Calculated mean nearest-neighbour distance, minimum direct gap and melting point for crystals that contain bromine

Listed below are the mean nearest-neighbour distance, minimum direct gap and melting point of 9 crystals that contain bromine. The values were calculated with VASP at the r2SCAN level. Melting points come from a machine-learned potential, with a correction to r2SCAN.

| crystal | structure | mean nearest-neighbour distance (Å) | minimum direct gap (eV) | melting point (K) |
|---|---|---|---|---|
| KBr | CsCl type | 3.4424 | 5.05 | 570.1 |
| CsBr | CsCl type | 3.7458 | 5.17 | 744.2 |
| KBr | rock salt | 3.3042 | 5.07 | 907.0 |
| RbBr | CsCl type | 3.5752 | 4.98 | 656.9 |
| BaBrF | P4/nmm | 2.9169 | 5.41 | 1141.1 |
| AgBr | rock salt | 2.8916 | 3.18 | 434.9 |
| PbBrF | P4/nmm | 2.7662 | 2.97 | 732.5 |
| CsBr | rock salt | 3.6604 | 4.89 | 787.9 |
| TlBr | Cmcm | 3.1353 | 2.54 | 507.0 |

In most cases, the minimum direct gap is larger where the melting point is higher. This tendency is not followed by PbBrF and KBr (CsCl type). Although the melting point of PbBrF is higher (732.5 K against 570.1 K), its minimum direct gap of 2.97 eV is smaller than the 5.05 eV of KBr (CsCl type). The upper end of the melting point range is occupied by BaBrF (1141.1 K) and the lower end by AgBr (434.9 K). A steady rise in melting point is observed along the series KBr (CsCl type) 570.1 K, RbBr 656.9 K, CsBr (CsCl type) 744.2 K, in which one element is exchanged for successively heavier members of the same group. CsBr (CsCl type) and PbBrF have nearly the same melting point (744.2 K and 732.5 K) but clearly different minimum direct gaps (5.17 eV and 2.97 eV).